## Table of band gaps for crystals of space group I-42m

WC calculations in GPAW 26.7.0 supplied the band gaps of the 16 crystals of space group I-42m in the following table. No relaxation was performed at this stage. The structures had already been relaxed with r2SCAN. Unlike the other quantities, the mean atomic mass requires no calculation beyond the formula.

| crystal | mean atomic mass (u) | band gap (eV) |
|---|---|---|
| Na3NbO8 | 24.2 | 2.733 |
| Cu3AsSe4 | 72.7 | 0.000 |
| Cu3SbS4 | 55.1 | 0.000 |
| Zn4TeSe2S | 72.4 | 1.227 |
| Rb3NbO8 | 39.8 | 2.812 |
| Cs3NbO8 | 51.6 | 2.853 |
| Zr3HfO8 | 48.3 | 4.096 |
| Cu2ZnSnSe4 | 78.4 | 0.000 |
| K3NbO8 | 28.2 | 2.786 |
| ZnCu2GeTe4 | 96.9 | 0.000 |
| ZnCu2GeSe4 | 72.6 | 0.000 |
| CaZr2PbO6 | 52.6 | 3.236 |
| KLaSn2O6 | 51.1 | 1.696 |
| Cu3PTe4 | 91.5 | 0.000 |
| CoCu2GeTe4 | 96.1 | 0.000 |
| GaInAg2S4 | 66.1 | 0.330 |

Down the group the band gap rises at each step: Na3NbO8 2.733 eV, K3NbO8 2.786 eV, Rb3NbO8 2.812 eV, Cs3NbO8 2.853 eV. Sorting the table by mean atomic mass shows the band gap decreasing for the most part.

A departure from this is found for CaZr2PbO6 and Na3NbO8. Although the mean atomic mass of CaZr2PbO6 is higher (52.6 u versus 24.2 u), its band gap is larger (3.236 eV versus 2.733 eV). Another exception is found for Zn4TeSe2S and Cu3SbS4. The mean atomic mass of Zn4TeSe2S (72.4 u) is higher than that of Cu3SbS4 (55.1 u), whereas the band gap of Zn4TeSe2S, at 1.227 eV, is larger than the 0.000 eV obtained for Cu3SbS4. A mean band gap of 2.887 eV is found for the 7 crystals that contain oxygen, and of 0.173 eV for the rest.

As a rule, WC underestimates band gaps relative to measurement.